Table of bulk modulus, Young's modulus, density and formation energy for crystals that contain tin

Below are 10 crystals that contain tin. Their bulk modulus, Young's modulus, density and formation energy were computed at the PET-OMat-S level with UPET 0.3.1.

| crystal | structure | bulk modulus (GPa) | Young's modulus (GPa) | density (g/cm³) | formation energy (eV/atom) |
|---|---|---|---|---|---|
| Co2NiAuSn4 | P2/m | 103.6 | 102 | 9.43 | -0.1172 |
| Ni2Sn | P6_3/mmc | 150.4 | 109 | 9.34 | -0.1554 |
| ZrFe2Sn | Heusler | 149.5 | 239 | 8.79 | -0.2243 |
| Ge2SnPb3C2 | P3m1 | 48.8 | 64 | 7.47 | 0.9117 |
| MgMn6Ge3Sn3 | P-6m2 | 94.5 | 131 | 7.35 | -0.0521 |
| Zr6SiSnB | P-62m | 116.7 | 163 | 6.57 | -0.5310 |
| CdAg2SnTe2Se2 | Aem2 | 37.3 | 30 | 5.57 | -0.2304 |
| Si2Ge5Sn5 | Cm | 47.9 | 75 | 4.99 | 0.0802 |
| Mg2InSn | Cmmm | 43.4 | 32 | 4.93 | -0.1227 |
| Ge3SnS4 | Cmmm | 66.4 | 85 | 4.52 | -0.2456 |

For ZrFe2Sn the Young's modulus is 239 GPa, the highest value in the table. For CdAg2SnTe2Se2 it is 30 GPa, the lowest value. The Young's modulus and the bulk modulus go roughly hand in hand here. A higher Young's modulus generally comes with a higher bulk modulus. An example against the trend is Zr6SiSnB compared with Ni2Sn. With 163 GPa against 109 GPa, Zr6SiSnB has the higher Young's modulus. Its bulk modulus, however, is lower: 116.7 GPa against 150.4 GPa.